Using PBE in FLEUR, the band gaps were calculated for 14 crystals of space group R3m, and the results are tabulated below. Before the calculations, the structures were relaxed using LDA. The mean atomic mass is fixed by the formula and does not depend on the calculations.

\begin{tabular}{lrr}
\hline
crystal & band gap (eV) & mean atomic mass (u) \\
\hline
TaCuWMo3 & 0.00 & 119 \\
Cd4HgRh2Si & 0.00 & 111 \\
Ag4HgRh2Si & 0.00 & 108 \\
TaCo3CuW & 0.00 & 101 \\
Cd2SeS & 0.79 & 84 \\
ZnCdSe2 & 0.82 & 84 \\
AlInAs2 & 0.72 & 73 \\
ZrSnPb2O6 & 3.06 & 72 \\
Co2Ni2Cu & 0.00 & 60 \\
Ga5InP4 & 0.00 & 59 \\
NaAlSeS & 1.08 & 40 \\
Al2AsP & 1.34 & 40 \\
Al2Ga2InN5 & 1.93 & 38 \\
TiSi4C5 & 1.14 & 22 \\
\hline
\end{tabular}

Where the mean atomic mass is higher, the band gap is mostly smaller. Cd2SeS and Ga5InP4 run against this: Cd2SeS has the higher mean atomic mass (84 u against 59 u), yet its band gap is larger, 0.79 eV against 0.00 eV. ZnCdSe2 and Co2Ni2Cu also run against the tendency. The mean atomic mass of ZnCdSe2 is higher (84 u versus 60 u), but its band gap is larger than that of Co2Ni2Cu (0.82 eV versus 0.00 eV). With mean atomic mass values of 73 u and 72 u, AlInAs2 and ZrSnPb2O6 are nearly matched, while their band gap values of 0.72 eV and 3.06 eV are not.